Listed below are the effective hole mass, effective electron mass and minimum direct gap of 8 sheets that contain sulfur, as calculated using r2SCAN+rVV10 and the VASP code. Prior to these calculations, the geometries were relaxed with r2SCAN+D3(BJ).

```
crystal          form  hole mass (mₑ)  electron mass (mₑ)  minimum direct gap (eV)
In4Se3S      2 layers           3.382                 0.2                      1.6
InS          2 layers           4.593                 0.2                      1.9
Ga4SeS3      2 layers           3.833                 0.2                      2.4
W2SeS3       2 layers           1.017                 0.3                      1.8
Hf2Se3S      3 layers           0.210                 0.4                      0.9
WMo3S8       2 layers           1.036                 0.4                      1.8
Mo4Se7S      2 layers           1.313                 0.5                      1.4
Hf2Sn2Se5S3  2 layers           0.353                 0.6                      1.6
```

The largest minimum direct gap in the table is that of Ga4SeS3, at 2.4 eV, whereas Hf2Se3S, at 0.9 eV, has the smallest. For most of the crystals, a larger minimum direct gap goes together with a larger effective hole mass. Not all crystals follow this pattern. The minimum direct gap is larger for W2SeS3 (1.8 eV) than for In4Se3S (1.6 eV), whereas the effective hole mass of W2SeS3 (1.017 mₑ) is smaller than that of In4Se3S (3.382 mₑ).